For 15 crystals that contain tantalum, the maximum zone-centre phonon frequency without LO shift and elastic constant C13 were calculated with PET-OMat-S in UPET. The results are listed in the table below.

| crystal | max. phonon at Γ, no LO shift (cm⁻¹) | C13 (GPa) |
|---|---|---|
| TiTa3Co8 (P3m1) | 359.6 | 122.1 |
| TaMoN2 (P-6) | 669.1 | 202.8 |
| Ta2Nb3P5 (P-6m2) | 401.3 | 131.4 |
| Zr2Ta2VN5 (P-6m2) | 602.3 | 141.4 |
| ScTaPd2Pb2 (R3m) | 198.2 | 75.2 |
| TiTaNb2N4 (P4mm) | 584.6 | 161.3 |
| TaAgN2 (R-3m) | 706.2 | 93.7 |
| TaWMoN3 (R3) | 544.3 | 233.8 |
| Ba2TaRuO6 (P4/mmm) | 689.1 | 78.4 |
| TaNb2C3 (P-6m2) | 621.3 | 160.7 |
| Ti2Ta2Al5Ni (P4mm) | 338.2 | 107.4 |
| ZrTaNb4N6 (P3m1) | 534.6 | 229.8 |
| ScTaPd6 (P4/mmm) | 207.4 | 122.8 |
| TaSi7C8 (R3m) | 883.3 | 76.5 |
| TaVC2 (R-3m) | 677.9 | 175.7 |

No crystal in the table exceeds the maximum zone-centre phonon frequency without LO shift of TaSi7C8, which is 883.3 cm⁻¹, and none falls below that of ScTaPd2Pb2, which is 198.2 cm⁻¹. The table shows no clear relation between elastic constant C13 and maximum zone-centre phonon frequency without LO shift. ScTaPd2Pb2 and TaSi7C8 have nearly the same elastic constant C13 (75.2 GPa and 76.5 GPa) but clearly different maximum zone-centre phonon frequencies without LO shift (198.2 cm⁻¹ and 883.3 cm⁻¹). Such calculations leave open whether all these crystals can be made. Several of them exist only on paper.